The table below lists the density and elastic constant C44 of 10 crystals that contain zinc, all calculated with SevenNet-0+D3(BJ) in SevenNet 0.13.0.

| crystal | structure | density (g/cm³) | C44 (GPa) |
|---|---|---|---|
| Zn4TeSe3 | P3m1 | 5.40 | 16 |
| LaZnSbO | P4/nmm | 6.82 | 25 |
| Mg2Zn3Cd2S7 | R3m | 3.77 | 18 |
| MgZnF4 | P-42_1m | 3.98 | 39 |
| Mg2Zn3Cd2Te7 | R3m | 5.16 | 10 |
| Zn4TeSeS2 | P3m1 | 4.93 | 16 |
| Mg2Zn3Cd2Se7 | R3m | 4.80 | 13 |
| Zn2PI | R3m | 4.66 | 0 |
| Zn5Te2Se2S | R3m | 5.32 | 16 |
| MgZnRh4O8 | F-43m | 6.58 | 31 |

The elastic constant C44 is highest for MgZnF4 (39 GPa) and lowest for Zn2PI (0 GPa). No clear tendency links the elastic constants C44 to the densities of these crystals.